Density of states near the Fermi level and elastic constant C12 of crystals of space group I4/mmm, as calculated

Let's start with the table. It holds the density of states near the Fermi level and elastic constant C12 of 12 crystals of space group I4/mmm, all computed with PBEsol in the unnamed plane-wave code.

```json
[
  {"crystal": "AlCu2", "DOS within 0.2 eV of the Fermi level (states/eV per atom)": 0.24, "C12 (GPa)": 153.3},
  {"crystal": "AlCu8", "DOS within 0.2 eV of the Fermi level (states/eV per atom)": 0.33, "C12 (GPa)": 78.8},
  {"crystal": "AlAg2", "DOS within 0.2 eV of the Fermi level (states/eV per atom)": 0.22, "C12 (GPa)": 120.6},
  {"crystal": "V2In", "DOS within 0.2 eV of the Fermi level (states/eV per atom)": 0.71, "C12 (GPa)": 117.3},
  {"crystal": "AlAu2", "DOS within 0.2 eV of the Fermi level (states/eV per atom)": 0.24, "C12 (GPa)": 144.1},
  {"crystal": "ThFe2Si2", "DOS within 0.2 eV of the Fermi level (states/eV per atom)": 0.64, "C12 (GPa)": 146.0},
  {"crystal": "Ta3NbC4", "DOS within 0.2 eV of the Fermi level (states/eV per atom)": 0.33, "C12 (GPa)": 106.9},
  {"crystal": "LaFe2As2", "DOS within 0.2 eV of the Fermi level (states/eV per atom)": 0.73, "C12 (GPa)": 87.5},
  {"crystal": "Sc2Ga4FeGe2", "DOS within 0.2 eV of the Fermi level (states/eV per atom)": 0.40, "C12 (GPa)": 47.5},
  {"crystal": "TaAl2Ru", "DOS within 0.2 eV of the Fermi level (states/eV per atom)": 0.90, "C12 (GPa)": 179.7},
  {"crystal": "TaPt2", "DOS within 0.2 eV of the Fermi level (states/eV per atom)": 0.41, "C12 (GPa)": 298.4},
  {"crystal": "TaPd2", "DOS within 0.2 eV of the Fermi level (states/eV per atom)": 0.51, "C12 (GPa)": 259.3}
]
```

Of all the crystals here, TaAl2Ru has the highest density of states near the Fermi level, at 0.90 states/eV per atom, and AlAg2 has the lowest, at 0.22 states/eV per atom. Sorting by density of states near the Fermi level tells you little about the elastic constant C12. The two don't follow each other in any obvious way in this set. The density of states near the Fermi level in AlCu2 0.24 states/eV per atom, AlAg2 0.22 states/eV per atom, AlAu2 0.24 states/eV per atom, where one element steps down its group, neither increases nor decreases throughout.